**Table of electron affinity, ionisation energy and band gap for films that contain silicon**

The table lists 18 films that contain silicon together with their electron affinity, ionisation energy and band gap, calculated with LDA in CP2K 2026.2. Structural relaxation preceded the calculations and was carried out with PBEsol.

```
crystal	crystal structure	film	electron affinity (eV)	ionisation energy (eV)	band gap (eV)
Si3Ge2Sn(11-20)	P3m1	4.0 Å, H-capped	2.82	4.9	2.11
MgSiN2(010)	Pna2_1	12.9 Å	2.89	5.9	3.00
Si2GeSn(11-20)	P3m1	4.1 Å, H-capped	2.93	5.5	2.53
SiGe2Sn(11-20)	P3m1	6.2 Å, H-capped	3.07	4.9	1.81
MgSiO3(100)	C2/m	6.2 Å	3.33	8.2	4.88
Si2Ge3Sn(010)	Imm2	18.2 Å, H-capped	3.48	4.0	0.50
SiGe(110)	zinc blende	21.5 Å, H-capped	3.49	4.2	0.75
NaScSi2O6(001)	C2/c	10.3 Å	3.78	5.9	2.15
SiGeN2O(100)	P2_1	14.4 Å	4.18	7.2	3.02
SiGe2C(11-20)	P3m1	7.0 Å	4.30	4.5	0.24
Si3N4(0001)	P6_3/m	7.3 Å	4.33	6.2	1.88
MgSiP2(110)	I-42d	12.2 Å	4.53	5.7	1.14
Si9C(100)	Imm2	3.7 Å	4.55	5.3	0.76
Si2GeC(100)	Pmn2_1	6.8 Å	4.61	4.9	0.34
Si3SnCl(100)	–	13 Å, H-capped, Cl at the surface	5.20	6.0	0.78
Mg2SiSnN4(100)	I-4	11.8 Å	5.44	5.6	0.20
SiGeO4(100)	Cmmm	6.1 Å	5.45	8.6	3.16
SnSiO4(110)	C222_1	15.3 Å	6.32	8.8	2.46
```

A higher ionisation energy goes, as a rule, with a larger band gap. A counterexample is provided by Si3SnCl(100) and Si2GeSn(11-20). The ionisation energy is 6.0 eV for Si3SnCl(100) and 5.5 eV for Si2GeSn(11-20), so that of Si3SnCl(100) is higher. The band gap is 0.78 eV for Si3SnCl(100) and 2.53 eV for Si2GeSn(11-20), so that of Si3SnCl(100) is smaller. The highest ionisation energy in the table belongs to SnSiO4(110), with 8.8 eV, and the lowest to Si2Ge3Sn(010), with 4.0 eV. Of the crystals listed, 5 contain oxygen. Their mean ionisation energy is 7.7 eV, while that of the others is 5.2 eV. Although the ionisation energy of MgSiN2(010) (5.9 eV) is close to that of Si3SnCl(100) (6.0 eV), their band gap differs markedly: 3.00 eV against 0.78 eV.